**Calculated elastic constant C33, electronic permittivity and mean nearest-neighbour distance of crystals that contain chlorine**

The table below lists the elastic constant C33, electronic permittivity and mean nearest-neighbour distance of 8 crystals that contain chlorine, all calculated with PBEsol in Quantum ESPRESSO 7.5.

| crystal | C33 (GPa) | electronic relative permittivity | mean nearest-neighbour distance (Å) |
|---|---|---|---|
| HfBN2Cl (I-4m2) | 304 | 6.02 | 1.785 |
| LaCl3 (P6_3/m) | 73 | 3.91 | 2.918 |
| Ca2AsCl (P3m1) | 67 | 5.18 | 2.807 |
| BaSrCl4 (P4/mmm) | 65 | 3.03 | 3.036 |
| KClF4 (I4/mcm) | 37 | 2.29 | 1.969 |
| Rb4HCl3 (P4/mmm) | 37 | 2.50 | 3.157 |
| KHCl2 (I4/mcm) | 22 | 2.61 | 1.976 |
| KClO3 (R3m) | 15 | 2.48 | 1.771 |

- Broadly speaking, the electronic permittivity and the elastic constant C33 rise together, though there are some exceptions.
- KHCl2 goes against this. Its electronic permittivity is higher than that of KClF4 (2.61 against 2.29), yet its elastic constant C33 is lower (22 GPa against 37 GPa).
- Of the crystals in the table, HfBN2Cl has the highest elastic constant C33 (304 GPa) and KClO3 has the lowest elastic constant C33 (15 GPa).
- If the table is split into the 3 crystals that contain potassium and the remainder, the mean elastic constant C33 is 25 GPa for the first group and 109 GPa for the second.